Results for point defects in crystals that contain thorium: substitution energy and distance to the site's neighbours

We have now completed MACE-MPA-0 calculations in MACE for 19 point defects in crystals that contain thorium, and the table below gives the resulting substitution energy and distance to the site's neighbours for each of them.

```
crystal,crystal structure,defect,substitution energy (eV),mean distance to neighbours (Å)
Th3B2C3,P2/m,"Ga-doped, cell of 32 atoms",0.66,1.917
ThNi2B2C,I4/mmm,"Fe-doped, cell of 30 atoms",0.32,2.077
ThIr3B2,P6/mmm,"Ru-doped, cell of 36 atoms",-0.06,2.237
ThWB4,Cmmm,"Mn-doped, cell of 24 atoms",-0.33,2.382
ThTc2Si2,I4/mmm,"Ge-doped, +1.6% biaxial strain in the (001) plane, cell of 25 atoms",0.60,2.518
ThRu2,I4_1/amd,"Fe-doped, +1% biaxial strain in the (001) plane, cell of 24 atoms",0.15,2.628
ThN,rock salt,"Cl-doped, cell of 32 atoms",1.66,2.739
ThSiS,I4/mmm,"Ge-doped, cell of 30 atoms",-0.21,2.940
ThCoSn,P-62m,"Al-doped, cell of 27 atoms",0.07,3.021
ThInNi,P-62m,"Al-doped, cell of 27 atoms",-0.28,3.044
ThCu2Si2,I4/mmm,"Sr-doped, cell of 25 atoms",1.10,3.199
ThGa2,P6/mmm,"Y-doped, cell of 24 atoms",-0.01,3.240
Th3Tl5,Cmcm,"Au-doped, cell of 32 atoms",-0.76,3.259
Th3In5,Cmcm,"Cd-doped, cell of 32 atoms",0.39,3.274
ThSeO,P4/nmm,"Te-doped, cell of 24 atoms",1.09,3.324
ThSbTe,P4/nmm,"La-doped, cell of 24 atoms",-0.84,3.333
Th5Bi3,P6_3/mcm,"Sr-doped, cell of 32 atoms",0.47,3.356
Th2BrN2Cl,P2_1/m,"S-doped, cell of 24 atoms",0.74,3.535
Th2SbN2,I4/mmm,"Sn-doped, −2% biaxial strain in the (001) plane, cell of 25 atoms",0.65,3.834
```

Of all the entries, Cl-doped ThN shows the highest substitution energy, namely 1.66 eV, and La-doped ThSbTe the lowest, namely -0.84 eV. We see no clear relation between the substitution energy and the distance to the site's neighbours in this table. If we group together the 3 crystals that contain nitrogen, their mean substitution energy comes to 1.02 eV, while the other crystals average 0.15 eV.

All defects considered here are neutral, with energies given for atoms exchanged with the pure elements.